Crystals of space group R-3: computed volume per atom, formation energy and density

Below are 15 crystals of space group R-3 with their volume per atom, formation energy and density. The values were calculated with MACE-MPA-0, using MACE. The mean atomic masses are taken from the formulas and were not calculated.

| crystal | volume per atom (Å³) | formation energy (eV/atom) | density (g/cm³) | mean atomic mass (u) |
|---|---|---|---|---|
| Sc2O3 | 12.65 | -3.614 | 3.62 | 28 |
| Sc3AlO6 | 11.11 | -3.498 | 3.85 | 26 |
| La4Si3O12 | 11.13 | -3.203 | 6.53 | 44 |
| BaZrB2O6 | 13.69 | -3.084 | 4.20 | 35 |
| MgZrB2O6 | 10.30 | -2.946 | 3.76 | 23 |
| HfCdB2O6 | 11.22 | -2.692 | 6.05 | 41 |
| Ba2TaSbO6 | 15.84 | -2.665 | 7.06 | 67 |
| SrSnB2O6 | 12.35 | -2.576 | 4.36 | 32 |
| ZrTiZn2O6 | 11.44 | -2.573 | 5.31 | 37 |
| Li2MgSi2O6 | 10.69 | -2.499 | 2.69 | 17 |
| TaPb2BiO6 | 15.62 | -1.900 | 9.57 | 90 |
| MgCdC2O6 | 10.74 | -1.874 | 3.97 | 26 |
| KSbO3 | 15.99 | -1.791 | 4.34 | 42 |
| ZnCdC2O6 | 10.89 | -1.552 | 4.54 | 30 |
| FeMo6Se8 | 20.45 | -0.397 | 6.84 | 84 |

There is a tendency for the volume per atom to be larger in crystals whose mean atomic mass is higher. An exception is La4Si3O12: its mean atomic mass is higher than that of Sc2O3 (44 u against 28 u), yet its volume per atom is smaller (11.13 Å³ against 12.65 Å³).

The mean volume per atom is 10.58 Å³ for the 3 crystals that contain magnesium and 13.53 Å³ for the remainder. FeMo6Se8 has the largest volume per atom in the table (20.45 Å³). The smallest volume per atom belongs to MgZrB2O6 (10.30 Å³).